Sodium vacancies and their calculated defect formation energy, maximum atomic spin moment and maximum gap near the Fermi level

All defect formation energy, maximum atomic spin moment and maximum gap near the Fermi level values for the 13 sodium vacancies below were calculated in VASP 6.6.1 at the PBE level.

\begin{tabular}{lrrrrr}
\hline
crystal & crystal structure & defect & defect formation energy (eV) & max. spin moment of an atom (μB) & max. gap near the Fermi level (eV) \\
\hline
Na2Te & antifluorite & Na vacancy, cell of 23 atoms & 1.13 & 0.105 & 2.05 \\
Na2PtO2 & Immm & Na vacancy, −1.2\% biaxial strain in the (001) plane, cell of 34 atoms & 1.69 & 0.091 & 1.43 \\
Na6CuAuO4 & Cmmm & Na vacancy (site 3 of 4), cell of 47 atoms & 2.29 & 0.125 & 1.59 \\
NaCuO & I4/mmm & Na vacancy, cell of 35 atoms & 2.41 & 0.063 & 1.23 \\
NaH & I4/mmm & Na vacancy, +1\% biaxial strain in the (001) plane, cell of 31 atoms & 2.63 & 0.037 & 3.61 \\
NaS2 & I-42d & Na vacancy (4-fold site), cell of 23 atoms & 2.70 & 0.081 & 1.80 \\
Na4Li2MnCl8 & I4/mmm & Na vacancy, cell of 29 atoms & 3.19 & 4.084 & 1.61 \\
Na5ReO6 & C2/m & Na vacancy (site 3 of 3), cell of 35 atoms & 3.59 & 0.163 & 2.17 \\
Na3VH6O7 & R3 & Na vacancy, cell of 33 atoms & 4.37 & 0.212 & 3.86 \\
NaCNO & R3m & Na vacancy, cell of 31 atoms & 4.71 & 0.088 & 4.49 \\
K2NaCl3 & P-3m1 & Na vacancy, −1.2\% biaxial strain in the (0001) plane, cell of 23 atoms & 4.89 & 0.110 & 5.10 \\
Na2LiF3 & P-3m1 & Na vacancy, cell of 23 atoms & 5.84 & 0.118 & 6.77 \\
Na5LiF6 & P-3m1 & Na vacancy (site 3 of 3), cell of 35 atoms & 5.86 & 0.110 & 6.27 \\
\hline
\end{tabular}

The maximum gap near the Fermi level and the defect formation energy tend to rise together: where the maximum gap near the Fermi level is larger, the defect formation energy is mostly higher too. The Na vacancy in Na2Te and the Na vacancy in NaCuO go against this: the Na vacancy in Na2Te has the larger maximum gap near the Fermi level of the two (2.05 eV against 1.23 eV), yet its defect formation energy is lower (1.13 eV against 2.41 eV). For the 3 crystals that contain lithium, the mean defect formation energy comes to 4.96 eV, and for the others to 3.04 eV.

Only neutral defects are treated, and the energies assume that atoms are exchanged with the pure elements.